## Volume per atom and formation energy across a set of crystals that contain cobalt

I ran MACE-MPA-0 calculations in MACE for 8 crystals that contain cobalt, and the table gives the resulting volume per atom and formation energy.

```
crystal      structure  volume per atom (Å³)  formation energy (eV/atom)
CoRu              Cmcm                12.358                       0.151
CoCuSn2          P-3m1                17.997                      −0.025
CoCu2Se3         P-6m2                19.757                      −0.051
AlCo3            P-6m2                11.690                      −0.071
YCo3Ni2           Cmmm                13.823                      −0.154
TiFe2Co2Ni7      P-4m2                11.418                      −0.166
Zr6Al2Co         P-62m                20.017                      −0.354
HfCoSiGe            Pm                15.822                      −0.381
```

The volume per atom ranged from 11.418 Å³ for TiFe2Co2Ni7 up to 20.017 Å³ for Zr6Al2Co. The volume per atom did not follow the formation energy in any clear way here.